## Calculated densities of states near the Fermi level of crystals of space group R-3m

Using HSE06 in VASP, we calculated the densities of states near the Fermi level of 15 crystals of space group R-3m, and the results are collected in the table below. The crystal structures had already been relaxed with r2SCAN before these calculations were made. The mean atomic mass needs no calculation of this kind, as it follows from the formula alone.

```
crystal,mean atomic mass (u),DOS within 0.2 eV of the Fermi level (states/eV per atom)
Zr2Hf2C3N,73.7,0.12
CoPtO2,71.5,0.05
VGaSe2,69.7,0.32
Bi,209.0,0.05
CuAg,85.7,0.23
MoB2,39.2,0.24
Ta2Al3Pt,106.3,0.29
Zr2Mo2C3N,53.0,0.21
TiPt,121.5,0.80
Ta2Al3Ni,83.6,0.31
GeBi2Te2Se2,129.1,0.37
Ni2PtSi4,60.7,0.21
BaCu4As2,77.3,0.13
Li,6.9,0.40
CaSi2,32.1,0.12
```

The mean atomic mass and the density of states near the Fermi level show no clear relation to each other here.